I used SIESTA 5.4.2 with PBE to calculate the maximum zone-centre phonon frequency without LO shift, effective electron mass and bulk modulus of 6 crystals of three elements. The table collects the results.

```
crystal,structure,"max. phonon at Γ, no LO shift (cm⁻¹)",electron mass (mₑ),bulk modulus (GPa)
Li2MoO4,spinel,875.6,2.44,65.0
K5ICl4,P4/mmm,190.3,0.44,14.6
SrMgS2,R-3m,286.2,0.42,57.3
LiAg3I4,C2/m,199.9,0.33,31.0
Cu4Br3Cl,Pm-3m,140.8,0.31,51.6
LiAg3Cl4,C2/m,238.7,0.31,38.8
```

No crystal here has a maximum zone-centre phonon frequency without LO shift above that of Li2MoO4 (875.6 cm⁻¹) or below that of Cu4Br3Cl (140.8 cm⁻¹). I find that a higher maximum zone-centre phonon frequency without LO shift usually goes with a higher bulk modulus here. The tendency does not hold for LiAg3I4 and Cu4Br3Cl. The maximum zone-centre phonon frequency without LO shift of LiAg3I4 is higher (199.9 cm⁻¹ against 140.8 cm⁻¹), but its bulk modulus (31.0 GPa) is lower than that of Cu4Br3Cl (51.6 GPa). Averaged over the 3 crystals that contain chlorine, the maximum zone-centre phonon frequency without LO shift is 189.9 cm⁻¹. For the rest it is 453.9 cm⁻¹.